The unnamed code was used with r2SCAN for all entries. The table holds minimum direct gap and ionisation energy. It covers 10 films with (100) faces. Before these calculations, the structures were relaxed. The method for that step was PBE.

```
crystal          crystal structure    film  minimum direct gap (eV)  ionisation energy (eV)
HfWO4(100)                     P-1  10.0 Å                     0.35                   3.514
Si2GeC(100)                 Pmn2_1  10.0 Å                     0.73                   5.029
GaIn4As5(100)                 Imm2   8.6 Å                     1.14                   5.171
Pb6Te2SeS3(100)               C2/m  13.2 Å                     1.21                   4.853
BiSbSe3(100)                  Pnma  11.6 Å                     1.35                   5.539
In5AsP4(100)                  Imm2   4.2 Å                     2.06                   5.566
Li3PSe2S2(100)             P-42_1m  15.4 Å                     2.19                   6.198
TiWO5(100)                  Pmn2_1   5.7 Å                     2.82                   7.423
Sr2ZrHfO6(100)                I4/m  11.6 Å                     4.39                   6.185
Al2O3(100)                    Pbcn  14.2 Å                     4.77                   6.414
```

The top value of the minimum direct gap belongs to Al2O3(100): 4.77 eV. The bottom value belongs to HfWO4(100): 0.35 eV. There is a trend here. Where the minimum direct gap is larger, the ionisation energy is mostly higher as well. An exception is Pb6Te2SeS3(100) compared with Si2GeC(100). Its minimum direct gap is larger: 1.21 eV versus 0.73 eV. Its ionisation energy is lower: 4.853 eV versus 5.029 eV. The mean minimum direct gap is 3.08 eV for the 4 crystals that contain oxygen. It is 1.45 eV for the remaining ones.